Calculated band gap, surface energy, mean nearest-neighbour distance and work function of films that contain indium

Below are calculated values of band gap, surface energy, mean nearest-neighbour distance and work function for 18 films that contain indium. The calculations used PBE in the unnamed code.

\begin{tabular}{lrrrrrr}
\hline
crystal & crystal structure & film & band gap (eV) & surface energy (J/m²) & mean nearest-neighbour distance (Å) & work function (eV) \\
\hline
In2CN(11-20) & R-3m & 8.4 Å & 0.0 & 1.1 & 2.3032 & 4.49 \\
In2Ni3Sb2(010) & Cm & 10.2 Å & 0.0 & 0.9 & 2.5757 & 4.42 \\
InPd2Sb(100) & Pmma & 7.9 Å & 0.0 & 0.5 & 2.7097 & 4.41 \\
In3Ag2Au3Pd4(010) & Imm2 & 6.3 Å & 0.0 & 0.9 & 2.8277 & 4.40 \\
InCu2Sb(11-20) & P-6m2 & 12.6 Å & 0.0 & 0.7 & 2.6076 & 4.33 \\
In2TeSe(110) & P4/mmm & 15.3 Å & 0.0 & 0.2 & 2.9616 & 4.31 \\
InSb(100) & I-4m2 & 17.9 Å & 0.0 & 0.3 & 3.0350 & 4.20 \\
In2Ni3Bi2(001) & C2/m & 5.2 Å & 0.0 & 0.4 & 2.6383 & 4.11 \\
InSn(10-10) & NiAs type & 4.0 Å & 0.0 & 0.4 & 3.0256 & 4.07 \\
In3Ag5(11-20) & P-3m1 & 6.2 Å & 0.0 & 0.5 & 2.9016 & 4.04 \\
Sc3GaIn2N6(100) & C2/m & 4.8 Å & 0.0 & 1.8 & 2.1337 & 3.96 \\
ScInN2(110) & P4/mmm & 11.5 Å & 0.0 & 0.9 & 2.2511 & 3.88 \\
YScInN3(100) & Imm2 & 5.0 Å & 0.0 & 2.2 & 2.2204 & 3.82 \\
TiNbInC(11-20) & P-6m2 & 4.7 Å & 0.0 & 2.1 & 2.2890 & 3.77 \\
AlIn2SbP2(100) & I4mm & 3.7 Å & 0.0 & 0.3 & 2.4567 & 3.67 \\
Mg3ZnIn2(010) & P-62m & 14.9 Å & 0.0 & 0.6 & 2.9943 & 3.64 \\
Y2Sc2InN5(100) & C2/m & 4.8 Å & 0.0 & 2.6 & 2.0912 & 3.17 \\
LaInPt(10-10) & P-62m & 13.4 Å & 0.0 & 1.0 & 2.9195 & 2.93 \\
\hline
\end{tabular}

Sorting by surface energy roughly sorts by mean nearest-neighbour distance in the opposite direction. The match is not exact. Compare LaInPt(10-10) with AlIn2SbP2(100). The surface energy of LaInPt(10-10) is higher, at 1.0 J/m² versus 0.3 J/m². Its mean nearest-neighbour distance, at 2.9195 Å versus 2.4567 Å, is larger all the same. Of all entries, InSb(100) shows the largest mean nearest-neighbour distance (3.0350 Å). The smallest mean nearest-neighbour distance belongs to Y2Sc2InN5(100) (2.0912 Å).